The mean nearest-neighbour distance and density shown here for 13 crystals that contain tungsten were not measured but calculated, with PBEsol as implemented in the unnamed code. The mean atomic mass given in the table was not a result of the calculations but followed directly from the chemical formula. The calculations gave no indication of whether every crystal considered could be synthesized. Some were known only as hypothetical structures.

| crystal | structure | mean nearest-neighbour distance (Å) | mean atomic mass (u) | density (g/cm³) |
|---|---|---|---|---|
| Ta3WC2 | P3m1 | 2.154 | 125.12 | 15.666 |
| TaWCN | Pm | 2.175 | 97.70 | 15.392 |
| W6MoN7 | P-6m2 | 2.170 | 92.65 | 15.316 |
| Nb4W5 | P-3m1 | 2.732 | 143.42 | 14.528 |
| VWCO | R3m | 2.055 | 65.70 | 10.668 |
| ZrHf2WSi4 | Pmm2 | 2.621 | 93.05 | 9.264 |
| HfNbW2O8 | P2/m | 1.991 | 63.92 | 9.147 |
| W18O49 | P2/m | 1.887 | 61.09 | 7.710 |
| WPbO5 | Amm2 | 1.935 | 67.29 | 7.429 |
| Sr2CdWO6 | Fm-3m | 2.134 | 56.75 | 6.837 |
| V3WO8 | Cmmm | 1.921 | 38.72 | 6.378 |
| BaCaW2O8 | I-4 | 1.920 | 56.09 | 6.355 |
| W3MoO12 | Pmm2 | 1.818 | 52.47 | 6.267 |

Crystals with a higher mean atomic mass generally also had a larger mean nearest-neighbour distance. A comparison of WPbO5 and Sr2CdWO6 gave a contrary result: WPbO5 had a higher mean atomic mass (67.29 u, against 56.75 u for Sr2CdWO6), but its mean nearest-neighbour distance was smaller (1.935 Å, against 2.134 Å).

The tendency was also broken by Ta3WC2, whose mean atomic mass of 125.12 u was higher than the 93.05 u of ZrHf2WSi4, even though its mean nearest-neighbour distance was smaller, at 2.154 Å compared with 2.621 Å for ZrHf2WSi4. Among these crystals, W3MoO12 had the smallest mean nearest-neighbour distance (1.818 Å) and Nb4W5 the largest (2.732 Å).